**Survey of Debye temperature, volume per atom and longitudinal speed of sound in crystals that contain scandium**

Here are 9 crystals that contain scandium with their Debye temperature, volume per atom and longitudinal speed of sound. Every value was computed with MACE-MPA-0, and the runs were done in MACE 0.3.16.

\begin{tabular}{lrrrr}
\hline
crystal & structure & elastic Debye temperature (K) & volume per atom (Å³) & longitudinal speed of sound (km/s) \\
\hline
ScPtSb & half-Heusler & 277.70 & 21.6 & 4.414 \\
La5ScO9 & R3 & 291.80 & 16.2 & 4.505 \\
ScSbO3 & R3m & 375.57 & 15.4 & 5.351 \\
Sc3InO6 & Cm & 484.77 & 12.7 & 6.849 \\
ScGaO3 & R-3c & 552.87 & 12.0 & 7.029 \\
Sc3S2N & Immm & 567.23 & 15.5 & 7.122 \\
ScAl2 & cubic Laves & 601.62 & 18.3 & 7.978 \\
YSc2AlN4 & P4/mmm & 748.24 & 11.9 & 8.698 \\
Sc2AlN3 & P-3m1 & 878.60 & 10.5 & 9.824 \\
\hline
\end{tabular}

At the top of the range, the longitudinal speed of sound of Sc2AlN3 is highest, at 9.824 km/s. At the bottom sits ScPtSb, with 4.414 km/s. The ranking by longitudinal speed of sound and the ranking by Debye temperature are identical here. Splitting the table helps here: crystals that contain aluminium (3 of them) average 8.833 km/s in longitudinal speed of sound, the remaining ones 5.878 km/s.